What the table holds is the volume per atom and density of 8 crystals that contain antimony, and every value comes from a MACE-MPA-0 calculation run in MACE 0.3.16.

```
crystal,structure,volume per atom (Å³),density (g/cm³)
Ag12Sn3Sb,Pmm2,19.62,9.37
BaSbO3,C2/m,15.96,6.39
MgGe2SnSb4,Cm,26.57,6.06
BiSbS2O2,Cmmm,19.67,6.00
Ca2Ag2SbAs,Pmm2,25.05,5.44
Al3Ga2In6BSb12,P1,31.86,5.17
Al2InBSb2As2,Pmm2,24.93,4.77
MgSiSb2,Pna2_1,31.10,3.95
```

On the whole, volume per atom and density pull in opposite directions, in the sense that crystals whose volume per atom is larger mostly have a lower density. Take MgGe2SnSb4 and Al2InBSb2As2, though. The volume per atom of MgGe2SnSb4 is larger, 26.57 Å³ to 24.93 Å³, but its density, at 6.06 g/cm³, is higher than the 4.77 g/cm³ of Al2InBSb2As2. Look at the mean atomic masses, 97 u for MgGe2SnSb4 and 72 u for Al2InBSb2As2. Density is that mass over the volume per atom, so the heavier atoms of MgGe2SnSb4 outweigh its larger volume per atom and make it the denser crystal. Nothing in the table has a density above that of Ag12Sn3Sb, 9.37 g/cm³, or below that of MgSiSb2, 3.95 g/cm³. Now Ag12Sn3Sb and BiSbS2O2 are almost equal in volume per atom, 19.62 Å³ and 19.67 Å³, yet their density differs clearly, 9.37 g/cm³ against 6.00 g/cm³.